## Results for crystals that contain terbium: net spin moments per atom

I have now computed net spin moments per atom for 6 crystals that contain terbium with PBEsol, running PySCF, and the results are collected in the following table. The mean atomic mass column is taken from the formulas and not from any of the runs.

| crystal | structure | net moment per atom (μB) | mean atomic mass (u) |
|---|---|---|---|
| TbInAu2 | Heusler | 1.554 | 166.9 |
| TbTe2 | P4/nmm | 2.029 | 138.0 |
| TbH2 | fluorite | 2.302 | 53.6 |
| TbBi | rock salt | 3.249 | 184.0 |
| TbTe | rock salt | 3.253 | 143.3 |
| TbS | rock salt | 3.294 | 95.5 |

The values of net spin moment per atom do not follow the mean atomic mass in any obvious way. TbS comes out with the largest net spin moment per atom in the table, 3.294 μB, while the smallest net spin moment per atom, 1.554 μB, belongs to TbInAu2.